Computed maximum shift of a host atom, outward shift of the neighbours and maximum atomic spin moment for a set of strontium vacancies in crystals that contain oxygen

For 6 strontium vacancies in crystals that contain oxygen, the maximum shift of a host atom, outward shift of the neighbours and maximum atomic spin moment were calculated with PBE using the unnamed code, and the results are collected in the table below.

| crystal | crystal structure | defect | max. shift of a host atom (Å) | mean outward shift of neighbours (Å) | max. spin moment of an atom (μB) |
|---|---|---|---|---|---|
| SrCrO3 | cubic perovskite | Sr vacancy, cell of 39 atoms | 0.09 | 0.0 | 1.19 |
| SrCeO3 | P3m1 | Sr vacancy, cell of 44 atoms | 0.25 | 0.1 | 0.43 |
| SrWO4 | I4_1/a | Sr vacancy, cell of 23 atoms | 0.26 | 0.1 | 0.16 |
| SrMoO4 | I4_1/a | Sr vacancy, cell of 23 atoms | 0.33 | 0.1 | 0.36 |
| Sr3LiSbO6 | R-3c | Sr vacancy, cell of 43 atoms | 0.61 | 0.1 | 0.12 |
| SrMn2O4 | I4_1/a | Sr vacancy, cell of 27 atoms | 0.67 | 0.2 | 2.92 |

The maximum shift of a host atom ranges from 0.09 Å for the Sr vacancy in SrCrO3 to 0.67 Å for the Sr vacancy in SrMn2O4. On the whole, the outward shift of the neighbours tends to rise with the maximum shift of a host atom.